**Effective hole mass, lattice parameter a and minimum direct gap for crystals with the half-Heusler structure**

The table holds calculated effective hole mass, lattice parameter a and minimum direct gap. It covers 11 crystals with the half-Heusler structure. The method is r2SCAN, and the program is VASP 6.6.1. The mean atomic mass is not a result of the calculations. It follows from the formula.

```
crystal,mean atomic mass (u),hole mass (mₑ),a (Å),minimum direct gap (eV)
TaIrSi,133.8,0.68,5.9215,1.76
HfCoBi,148.8,0.36,6.1438,1.65
NbInPt,134.3,0.22,6.2394,0.71
TaInPt,163.6,0.27,6.2287,1.23
NbTlPt,164.1,0.22,6.2906,0.88
BaSrSn,114.6,0.60,8.2325,0.52
TiCoSb,76.2,0.71,5.8542,1.91
CeSO,62.7,1.24,6.0780,1.38
CeSeO,78.4,1.24,6.2903,1.18
CeTeO,94.6,1.28,6.7036,0.89
HfPtSn,164.1,0.38,6.3382,2.20
```

TaIrSi and NbInPt are close in mean atomic mass (133.8 u and 134.3 u). They are far apart in effective hole mass (0.68 mₑ and 0.22 mₑ). The effective hole masses mostly run against the mean atomic masses. A crystal with a higher mean atomic mass usually has a smaller effective hole mass. Compare HfPtSn with NbInPt. The mean atomic mass of HfPtSn, 164.1 u, is higher than the 134.3 u of NbInPt. The effective hole mass of HfPtSn, 0.38 mₑ, is larger than the 0.22 mₑ of NbInPt. This goes against the tendency. The mean effective hole mass is 1.25 mₑ for the 3 crystals that contain oxygen. For the remaining crystals it is 0.43 mₑ.